Results for crystals that contain oxygen: volume per atom and density

Listed below are 17 crystals that contain oxygen with their volume per atom and density. All values were computed with mBEEF using VASP.

| crystal | structure | volume per atom (Å³) | density (g/cm³) |
|---|---|---|---|
| BaTaO3 | cubic perovskite | 13.67 | 8.9 |
| IrWO4 | Cmmm | 10.96 | 11.1 |
| ZrO2 | P4_2/nmc | 11.43 | 6.0 |
| Mg2Sc6O | Fm-3m | 21.17 | 2.9 |
| MgZrTiO5 | Cmc2_1 | 12.36 | 4.1 |
| Li3PO4 | Pmn2_1 | 9.50 | 2.5 |
| VIrO4 | Cmmm | 10.30 | 8.3 |
| Mg3FeO4 | Pm-3m | 9.44 | 4.2 |
| BaSnO3 | R-3 | 16.41 | 6.2 |
| HfWO4 | I4_1md | 11.74 | 10.1 |
| Zr3SnO8 | I-42m | 11.48 | 6.3 |
| ZnSiO3 | R3c | 8.41 | 5.6 |
| Cd2Ag3BiO6 | C2/m | 16.14 | 7.3 |
| La3InO | Pm-3m | 25.84 | 7.0 |
| SrRuO3 | I4/mcm | 12.22 | 6.4 |
| MgZr2O5 | Cmcm | 13.43 | 4.4 |
| BaAl2SnO6 | P4/mmm | 10.65 | 6.3 |

Sorting by volume per atom gives no consistent order in density. For a crystal, density equals mean atomic mass over volume per atom. Mass in u divided by volume in Å³, times 1.6605, yields g/cm³.

Dividing the table by whether the crystals contain magnesium gives 4 crystals with a mean density of 3.9 g/cm³ and a remainder with a mean of 7.1 g/cm³. With almost equal volumes per atom, 13.67 Å³ for BaTaO3 and 13.43 Å³ for MgZr2O5, the two crystals still differ markedly in density: 8.9 g/cm³ against 4.4 g/cm³. At the two ends of the range in density stand IrWO4, with 11.1 g/cm³, and Li3PO4, with 2.5 g/cm³.